The following values of distance to the site's neighbours and change in volume per atom were computed for 7 point defects in crystals that contain antimony. All calculations were performed with CHGNet 0.3.0 in the chgnet package.

| crystal | crystal structure | defect | mean distance to neighbours (Å) | change in volume (%) |
|---|---|---|---|---|
| MgCuSb | half-Heusler | Zn-doped, cell of 24 atoms | 2.820 | 2.09 |
| In4SbAs3 | P-43m | Sn-doped, cell of 32 atoms | 2.805 | -0.16 |
| GaAlSb2 | P3m1 | Mg-doped, cell of 48 atoms | 2.763 | 0.41 |
| AlGa4InSb6 | P3m1 | Zn-doped, cell of 36 atoms | 2.656 | -0.64 |
| AlGa2Sb2P | P3m1 | Ge-doped, cell of 24 atoms | 2.499 | -1.81 |
| Al4SbAsP2 | Pm | 25% Si | 2.484 | 2.07 |
| Li2NbSbO6 | R3 | Cd-doped, cell of 40 atoms | 2.371 | 2.72 |

The distance to the site's neighbours ranges from 2.371 Å for Cd-doped Li2NbSbO6 to 2.820 Å for Zn-doped MgCuSb. No clear relation between the distance to the site's neighbours and the change in volume per atom can be seen in this table. Although the distance to the site's neighbours is almost equal for Ge-doped AlGa2Sb2P (2.499 Å) and Al4SbAsP2 with 25% Si (2.484 Å), a clear difference in change in volume per atom is found, -1.81 % compared with 2.07 %.